### Calculated gap between filled and empty levels and maximum atomic spin moment for point defects in crystals that contain potassium

Using the unnamed code with r2SCAN+D3(BJ), the gap between filled and empty levels and maximum atomic spin moment of 8 point defects in crystals that contain potassium were calculated, and they are listed in the following table. All structures used here had first been relaxed with r2SCAN.

| crystal | crystal structure | defect | gap between filled and empty levels (eV) | max. spin moment of an atom (μB) |
|---|---|---|---|---|
| KClO3 | R3m | Cl vacancy, cell of 44 atoms | 1.818 | 0.299 |
| KBe2BO3F2 | R32 | P-doped, cell of 36 atoms | 1.508 | 0.214 |
| K2MgZnF6 | Fm-3m | 25% Tl | 0.538 | 0.199 |
| K2WO4 | C2/m | K vacancy (site 2 of 2), cell of 27 atoms | 0.000 | 0.143 |
| K2GeAs2 | Ibam | As vacancy, cell of 29 atoms | 0.512 | 0.127 |
| KNbO3 | P4mm | K vacancy, cell of 29 atoms | 0.000 | 0.114 |
| KZnF3 | cubic perovskite | F interstitial, cell of 36 atoms | 0.000 | 0.079 |
| K6Si2O7 | P2_1/c | H interstitial, cell of 31 atoms | 0.485 | 0.075 |

As a tendency, the maximum atomic spin moment increases with the gap between filled and empty levels, so crystals with a larger gap between filled and empty levels mostly show a larger maximum atomic spin moment. The H interstitial in K6Si2O7 and the K vacancy in K2WO4 break the pattern. The gap between filled and empty levels is 0.485 eV for the H interstitial in K6Si2O7 and 0.000 eV for the K vacancy in K2WO4, yet the maximum atomic spin moment of the H interstitial in K6Si2O7, 0.075 μB, is smaller than the 0.143 μB of the K vacancy in K2WO4.